What you see in the table are the band gaps of 6 crystals of space group Fm-3m, calculated with AM05 using Quantum ESPRESSO. One thing to keep in mind is that the structures were relaxed with LDA before these calculations were done. The mean atomic mass is just the formula's atomic masses averaged, so it is not an output of the calculations.

| crystal | mean atomic mass (u) | band gap (eV) |
|---|---|---|
| Cs2NaAlF6 | 43 | 7.55 |
| Cs2NaScF6 | 45 | 7.15 |
| Cs2NaBiF6 | 61 | 4.99 |
| Cs2NaFeF6 | 46 | 1.58 |
| La2RuBiO6 | 68 | 0.00 |
| La2AlRuO6 | 50 | 0.00 |

As a rough pattern, crystals with a higher mean atomic mass tend to have a smaller band gap, though not every pair follows it. One pair that breaks the pattern is Cs2NaBiF6 and Cs2NaFeF6. The mean atomic mass of Cs2NaBiF6 is 61 u and that of Cs2NaFeF6 is 46 u, yet the band gap of Cs2NaBiF6, 4.99 eV, is larger than the 1.58 eV of Cs2NaFeF6.

One thing to remember about AM05 is that its band gaps are usually smaller than measured ones.